For 13 crystals of three elements, the maximum atomic spin moments were obtained from PBEsol calculations carried out with CP2K, and the results are collected in the following table. The crystal structures used in these calculations had previously been relaxed with PBE. The column for mean atomic mass follows from the formula of each crystal and does not depend on the calculations.

```
crystal           structure  max. spin moment of an atom (μB)  mean atomic mass (u)
Mn2AuPd                Pmmm                               4.1                 103.3
Mn6Ni5Pt               P2/m                               3.9                  68.2
Sc3Mn3Sn2             P-6m2                               3.7                  67.1
FeSiGe                 Ima2                               1.3                  52.2
VWO4                     Pc                               1.8                  49.8
LaFeO3                 R-3c                               3.9                  48.6
SrRuO3                 Imma                               0.0                  47.3
LaTiO3                 P3m1                               1.1                  47.0
Ti7Al4Cu3              P4mm                               0.0                  45.3
VWO5                   I4mm                               0.0                  45.0
VSnH3                  Cmcm                               1.8                  34.5
CaVO3      cubic perovskite                               0.3                  27.8
TiVO4                    Pc                               1.1                  27.1
```

The 3 crystals that contain manganese have a mean maximum atomic spin moment of 3.9 μB, compared with 1.1 μB for the others. As a rule, those crystals whose mean atomic mass is higher also have a maximum atomic spin moment that is larger. An exception is SrRuO3 compared with VSnH3. Its mean atomic mass is higher: 47.3 u versus 34.5 u. Its maximum atomic spin moment is smaller: 0.0 μB versus 1.8 μB. Similarly, whereas Ti7Al4Cu3 has a higher mean atomic mass than TiVO4 (45.3 u and 27.1 u respectively), the maximum atomic spin moment of Ti7Al4Cu3 is smaller than that of TiVO4, with values of 0.0 μB and 1.1 μB.